Computed formation energies for a set of crystals that contain hafnium

The table lists the formation energies of 9 crystals that contain hafnium, calculated with PBEsol in CP2K 2026.2. The column for the mean atomic mass is derived from the chemical formula of each crystal. Calculations of this kind do not show whether all of these crystals can be made. Some of them exist only on paper.

```json
[
  {"crystal": "ZrHfO4 (P2_1)", "mean atomic mass (u)": 56, "formation energy (eV/atom)": -3.6164},
  {"crystal": "SrCaHf2O6 (P4/mmm)", "mean atomic mass (u)": 58, "formation energy (eV/atom)": -3.4458},
  {"crystal": "Ba2HfTiO6 (Fm-3m)", "mean atomic mass (u)": 60, "formation energy (eV/atom)": -3.3702},
  {"crystal": "Zr5HfN6 (Cm)", "mean atomic mass (u)": 60, "formation energy (eV/atom)": -2.0088},
  {"crystal": "HfTiW2O8 (Pm)", "mean atomic mass (u)": 60, "formation energy (eV/atom)": -2.6058},
  {"crystal": "HfSnO4 (P2_1/m)", "mean atomic mass (u)": 60, "formation energy (eV/atom)": -2.5356},
  {"crystal": "Zr2HfS6 (Immm)", "mean atomic mass (u)": 61, "formation energy (eV/atom)": -1.4020},
  {"crystal": "ZrHfB2 (Pmc2_1)", "mean atomic mass (u)": 73, "formation energy (eV/atom)": -0.7700},
  {"crystal": "HfNbNi2 (P4/mmm)", "mean atomic mass (u)": 97, "formation energy (eV/atom)": -0.2883}
]
```

Crystals with a higher mean atomic mass tend to have a higher formation energy as well. The formation energy ranges from -3.6164 eV/atom for ZrHfO4 to -0.2883 eV/atom for HfNbNi2.